The table below collects the formation energy and Debye temperature for 13 crystals that contain nitrogen, computed with PET-OMat-S in UPET 0.3.1.

```
crystal             formation energy (eV/atom)  elastic Debye temperature (K)
Zr3CN2 (Immm)                            −1.56                          658.2
Y2Sc4GaInN8 (Fmm2)                       −1.33                          595.4
V5MoN6 (P-6m2)                           −1.10                          940.7
Sc4GaB2N7 (Cm)                           −1.10                          611.8
Sc2Al2GaInN6 (Cm)                        −1.06                          556.4
Nb5CN4 (I4/m)                            −0.88                          574.3
ScInN2 (Amm2)                            −0.81                          591.3
Al2GaIn2N5 (R3m)                         −0.57                          554.7
TiW3N2 (Imm2)                            −0.43                          402.7
AlGa2P2N (I-4m2)                         −0.34                          491.2
AlGa2In3N6 (P31m)                        −0.31                          495.2
GaInAsN (Pmm2)                           −0.01                          270.9
RuMoN2 (R-3m)                             0.27                          506.2
```

Nothing in the table has a Debye temperature above that of V5MoN6, 940.7 K, or below that of GaInAsN, 270.9 K. There's a trend here: go to a higher Debye temperature and the formation energy tends to be lower. Not every pair fits. With 506.2 K, RuMoN2 has a higher Debye temperature than TiW3N2 (402.7 K), and still its formation energy of 0.27 eV/atom is higher than that of TiW3N2, −0.43 eV/atom.